The values in the table are computed ones: the minimum direct gaps of 16 crystals of four elements, from PBEsol0 runs in VASP. We did not relax the structures with the same method. They had been relaxed with r2SCAN before these calculations. Unlike the other columns, the mean atomic mass needs no calculation. It follows from the formula.

| crystal | structure | minimum direct gap (eV) | mean atomic mass (u) |
|---|---|---|---|
| HfTiPb2O6 | P4mm | 4.81 | 73.7 |
| MgWPb2O6 | Fm-3m | 4.64 | 71.9 |
| Ba2ZrPbO6 | Fm-3m | 4.59 | 66.9 |
| Ba2ZrTiO6 | P4/mmm | 4.52 | 51.0 |
| SrTi2PbO6 | P4/mmm | 4.09 | 48.7 |
| TiNbSbO6 | P-1 | 4.04 | 39.8 |
| BaTi2PbO6 | P4/mmm | 3.88 | 53.6 |
| ScTaPb2O6 | P4/mmm | 3.82 | 73.6 |
| BaTi2PbO6 | Amm2 | 3.76 | 53.6 |
| HfTiPb2O6 | P4/mmm | 3.50 | 73.7 |
| YScGaN3 | Imm2 | 3.33 | 40.9 |
| YScInN3 | Cm | 3.00 | 48.5 |
| YScBN3 | Imm2 | 2.53 | 31.1 |
| AlGa3TlP5 | R3m | 1.95 | 59.5 |
| HgPbTeSe | R3m | 1.21 | 153.6 |
| CdHgTeSe | R3m | 0.64 | 129.9 |

HfTiPb2O6 (P4mm) has the largest minimum direct gap in the table, at 4.81 eV, and CdHgTeSe has the smallest minimum direct gap, at 0.64 eV. For this set of crystals there is no obvious connection between the minimum direct gap and the mean atomic mass. The 10 crystals that contain oxygen have a mean minimum direct gap of 4.17 eV, the others one of 2.11 eV.

Bear in mind that these calculations say nothing about whether every crystal here can be made, and some are known only on paper.